### Surface energy, band gap and mean nearest-neighbour distance in films that contain tin, calculated values

This entry gives surface energy, band gap and mean nearest-neighbour distance for 15 films that contain tin. The values come from WC calculations in SIESTA.

| crystal | crystal structure | film | surface energy (J/m²) | band gap (eV) | mean nearest-neighbour distance (Å) |
|---|---|---|---|---|---|
| CuSn4(110) | Ccce | 8.3 Å | 0.612 | 0.00 | 2.682 |
| CdSn2Te3(10-10) | P-3m1 | 11.6 Å | 0.457 | 0.29 | 2.961 |
| GeSnTe2(110) | P4/mmm | 15.3 Å | 0.280 | 0.00 | 2.952 |
| PtSn2(111) | fluorite | 7.4 Å | 0.719 | 0.00 | 2.791 |
| ZnSnTeC(11-20) | R3m | 7.6 Å | 0.668 | 0.55 | 2.199 |
| Ag3Sn(0001) | P6_3/mmc | 4.7 Å | 0.908 | 0.00 | 2.949 |
| SnO2(001) | rutile | 8.0 Å | 2.042 | 0.28 | 2.036 |
| SnPbTeS(11-20) | R3m | 8.6 Å | 0.360 | 0.86 | 2.784 |
| Ba2SnO4(001) | I4/mmm | 20.2 Å | 0.631 | 2.40 | 2.253 |
| NiAuPdSn(11-20) | P3m1 | 4.0 Å | 1.238 | 0.00 | 2.512 |
| SnS(110) | Pnma | 5.6 Å | 0.545 | 0.87 | 2.556 |
| CuAuSn2(10-10) | P-3m1 | 3.7 Å | 0.828 | 0.00 | 2.632 |
| GeSnO4(100) | Cmmm | 9.7 Å | 1.241 | 0.33 | 1.933 |
| Sr2SnO4(110) | Cmce | 10.4 Å | 1.287 | 1.99 | 2.160 |
| MgSnN2(11-20) | P-6m2 | 5.6 Å | 1.168 | 0.00 | 2.125 |

The surface energy of SnO2(001) is 2.042 J/m², the highest here. The surface energy of GeSnTe2(110) is 0.280 J/m², the lowest here. Surface energy and mean nearest-neighbour distance tend to move in opposite directions. Where the surface energy is higher, the mean nearest-neighbour distance is mostly smaller. Ag3Sn(0001) goes against this: its surface energy is higher than that of SnS(110) (0.908 J/m² against 0.545 J/m²), yet its mean nearest-neighbour distance is larger (2.949 Å against 2.556 Å). CuAuSn2(10-10) and Ba2SnO4(001) also break the trend. CuAuSn2(10-10) has the higher surface energy (0.828 J/m² against 0.631 J/m²), but its mean nearest-neighbour distance of 2.632 Å is larger than the 2.253 Å of Ba2SnO4(001).